### Band gap and ionisation energy of films with (100) faces: calculated values

In the table, calculated values of the band gap and ionisation energy are given for 14 films with (100) faces. The calculations were performed with GPAW at the HSE06@PBE level. All structures had been relaxed previously, using PBEsol.

| crystal | crystal structure | film | band gap (eV) | ionisation energy (eV) |
|---|---|---|---|---|
| HfO2(100) | rutile | 9.6 Å | 6.1 | 9.0 |
| BaHCl(100) | P4/nmm | 4.3 Å | 5.0 | 6.1 |
| SiGeO4(100) | P-42_1m | 8.6 Å | 4.8 | 9.9 |
| BaIF(100) | P4/nmm | 9.2 Å | 4.6 | 5.8 |
| GaNO4(100) | I-4 | 6.8 Å | 4.5 | 8.5 |
| Al2GaN3(100) | Cmc2_1 | 4.7 Å | 3.0 | 6.3 |
| Zn6Te5Se(100) | C2 | 12.7 Å | 2.4 | 5.7 |
| Al2GaP3(100) | I-4m2 | 7.7 Å | 2.1 | 6.1 |
| Cd2HgSe2S(100) | Imm2 | 6.4 Å | 2.0 | 6.1 |
| Al2InP3(100) | I-4m2 | 7.9 Å | 2.0 | 5.9 |
| InBAsP(100) | Pmn2_1 | 3.7 Å | 2.0 | 5.8 |
| Mg4ZnO5(100) | – | 13 Å, Mg at the surface | 1.8 | 5.7 |
| GaInP2(100) | Pmn2_1 | 10.0 Å | 1.7 | 5.7 |
| BaZnAsF(100) | P4/nmm | 6.3 Å | 1.3 | 3.9 |

Where the ionisation energy is higher, the band gap is mostly larger too. Al2GaP3(100) goes against this: its ionisation energy is higher than that of BaIF(100) (6.1 eV against 5.8 eV), yet its band gap is smaller (2.1 eV against 4.6 eV).